# Change in volume per atom and distance to the site's neighbours of point defects in crystals that contain arsenic

Here are 10 point defects in crystals that contain arsenic, and for each one we've got the change in volume per atom and distance to the site's neighbours, computed with MACE-MPA-0 using MACE 0.3.16.

```
crystal,crystal structure,defect,change in volume (%),mean distance to neighbours (Å)
In6SbAs2P3,P31m,"O-doped, cell of 36 atoms",-1.47,2.4134
GaInAsP,Cm,16.7% Si,0.38,2.5141
Al3Ga4As7,C2,"Ge-doped, cell of 28 atoms",-0.36,2.4976
SrFe2As2,I4/mmm,10% Sn,2.12,2.5039
Ga5Sb2As3,R3m,"Te-doped, cell of 30 atoms",1.69,2.7603
KNaMg2As2,Pmm2,"25% Ge, −1.5% biaxial strain in the (100) plane",1.35,2.7545
Al4SbAs3,P-42m,"3.12% Si, +1.5% biaxial strain in the (001) plane",-0.32,2.4836
Al4As3P,Pmm2,25% Pb,8.65,2.7573
CdGeAs2,I-42d,"Zn-doped, cell of 40 atoms",-1.05,2.5218
AlGaSbAs,P3m1,"In-doped, cell of 36 atoms",1.30,2.7428
```

In most cases, a crystal with a larger distance to the site's neighbours also has a larger change in volume per atom. It doesn't hold for In-doped AlGaSbAs compared with SrFe2As2 with 10% Sn. Its distance to the site's neighbours is larger (2.7428 Å against 2.5039 Å), yet its change in volume per atom, at 1.30 %, is smaller than that of SrFe2As2 with 10% Sn, at 2.12 %.

Te-doped Ga5Sb2As3 and Al4As3P with 25% Pb have nearly the same distance to the site's neighbours, 2.7603 Å and 2.7573 Å, but their change in volume per atom differs clearly: 1.69 % against 8.65 %. The range of change in volume per atom runs from -1.47 % for O-doped In6SbAs2P3 up to 8.65 % for Al4As3P with 25% Pb.